## Calculated minimum direct gap, ionisation energy and electron affinity of films with (11-20) faces

For each of 12 films with (11-20) faces, the table records the minimum direct gap, ionisation energy and electron affinity as calculated with r2SCAN+D4 in the unnamed plane-wave code. Structural relaxation had been carried out earlier with r2SCAN.

| crystal | crystal structure | film | minimum direct gap (eV) | ionisation energy (eV) | electron affinity (eV) |
|---|---|---|---|---|---|
| Al2In2P3N(11-20) | P3m1 | 7.7 Å | 1.5 | 5.615 | 4.15 |
| Cd3SeS2(11-20) | P-3m1 | 7.7 Å | 0.6 | 5.351 | 4.74 |
| ZnHgTeSe(11-20) | P3m1 | 8.5 Å | 1.5 | 5.484 | 3.96 |
| GaInAs2(11-20) | R3m | 10.4 Å | 1.1 | 5.122 | 4.02 |
| CaSb2O6(11-20) | P-31m | 5.3 Å | 2.9 | 7.201 | 4.33 |
| ZnSe(11-20) | wurtzite | 8.1 Å | 2.7 | 6.135 | 3.45 |
| Zn2BeSe2S(11-20) | P3m1 | 3.8 Å | 3.6 | 6.435 | 2.81 |
| MgS2(11-20) | R-3m | 10.0 Å | 1.6 | 5.188 | 3.78 |
| GaInBiAs(11-20) | R3m | 6.6 Å | 0.5 | 4.672 | 4.28 |
| HgZnTe2(11-20) | R3m | 6.7 Å | 1.4 | 5.295 | 3.90 |
| MgZnSe2(11-20) | P3m1 | 8.3 Å | 3.0 | 6.301 | 3.32 |
| Be4CdSe2S3(11-20) | R3m | 3.6 Å | 3.6 | 6.614 | 2.99 |

Splitting the table gives a mean minimum direct gap of 1.0 eV for the 3 crystals that contain indium and of 2.3 eV for all others. There is a general tendency for the ionisation energy to be higher in crystals with a larger minimum direct gap. One exception is Zn2BeSe2S(11-20): its minimum direct gap of 3.6 eV is larger than the 2.9 eV of CaSb2O6(11-20), but its ionisation energy, 6.435 eV, is lower than that of CaSb2O6(11-20), 7.201 eV.